Using r2SCAN+rVV10 as implemented in VASP 6.6.1, the band gap, density and volume per atom were calculated for 8 crystals of space group P3_121. The results are shown below. Keep in mind that the mean atomic mass needs no calculation of this kind, since the formula alone fixes it.

```
crystal	band gap (eV)	mean atomic mass (u)	density (g/cm³)	volume per atom (Å³)
HgTe	0.65	164	8.746	31.2
B2O3	7.39	14	2.613	8.8
S	2.18	32	2.156	24.7
CdTe	0.61	120	6.439	30.9
HgO	1.34	108	11.179	16.1
B2S3	2.44	24	2.209	17.7
B2Se3	1.93	52	4.020	21.4
Te	0.29	128	6.160	34.4
```

The volume per atom ranges from 8.8 Å³ for B2O3 up to 34.4 Å³ for Te. Here the volume per atom and the band gap tend to move in opposite directions. Check S and HgO for yourself. S has the larger volume per atom (24.7 Å³, against 16.1 Å³ for HgO), yet its band gap (2.18 eV) is larger than that of HgO (1.34 eV).